For 13 films that contain iron, the net spin moment per atom and work function were calculated with PW91 using SIESTA, and the results are gathered in the following table. Before these calculations were carried out, the crystal structures had been relaxed with a different method, PBEsol.

| crystal | crystal structure | film | net moment per atom (μB) | work function (eV) |
|---|---|---|---|---|
| MnFeNiPd(110) | P4mm | 7.6 Å | 1.96 | 4.23 |
| Fe2CoRh(110) | P4/mmm | 4.1 Å | 2.19 | 4.52 |
| Fe3Co(110) | P4/mmm | 4.0 Å | 2.45 | 4.55 |
| CsFe2As2(101) | I4/mmm | 3.6 Å | 0.90 | 3.80 |
| GaFe3(0001) | P6_3/mmc | 4.1 Å | 1.86 | 4.65 |
| FeNi3(100) | Pmmn | 6.0 Å | 1.22 | 4.93 |
| FeGe(001) | P2_13 | 6.9 Å | 0.92 | 4.30 |
| FeCoIr(0001) | – | 12 Å, Ir at the surface | 1.33 | 5.25 |
| FeCo2(0001) | – | 12 Å, Co at the surface | 1.96 | 4.87 |
| Fe3Pt(111) | Cu3Au type | 6.4 Å | 2.25 | 4.68 |
| FeMo2(11-20) | CdI2 type | 4.3 Å | 0.77 | 4.27 |
| FeB(010) | Pnma | 8.8 Å | 0.70 | 4.79 |
| Fe2TeSe(11-20) | P-6m2 | 5.8 Å | 0.94 | 4.51 |

The net spin moment per atom offers little guidance as to the work function here, since the two show no clear connection across the table. Averaging the net spin moment per atom separately gives 1.98 μB for the 4 crystals that contain cobalt and 1.28 μB for the rest of the table. Within this set, Fe3Co(110) has the largest net spin moment per atom, at 2.45 μB, whereas FeB(010) has the smallest net spin moment per atom, at 0.70 μB.